Calculated effective hole mass and minimum direct gap are given for 8 crystals of space group R3m. The calculations used LDA and were run in VASP.

```
crystal       hole mass (mₑ)  minimum direct gap (eV)
Sc2AlGa2N5             0.671                     1.27
ZrGe2SnO6              1.920                     2.74
Mg3Zn5Te6Se2           0.294                     0.76
Mg3Cd5Te6Se2           0.258                     0.54
Al2Ga2In3P7            0.232                     0.92
Al5Sb2As2P             0.262                     0.53
Mg5Te4S                0.463                     1.78
ZrSi4GeN8              0.803                     1.34
```

In general, the minimum direct gap is larger where the effective hole mass is larger. The relation is a tendency, not a rule. Al5Sb2As2P and Al2Ga2In3P7 do not follow this tendency. Al5Sb2As2P has the larger effective hole mass (0.262 mₑ against 0.232 mₑ), but its minimum direct gap (0.53 eV) is smaller than that of Al2Ga2In3P7 (0.92 eV). The minimum direct gap ranges from 0.53 eV for Al5Sb2As2P to 2.74 eV for ZrGe2SnO6.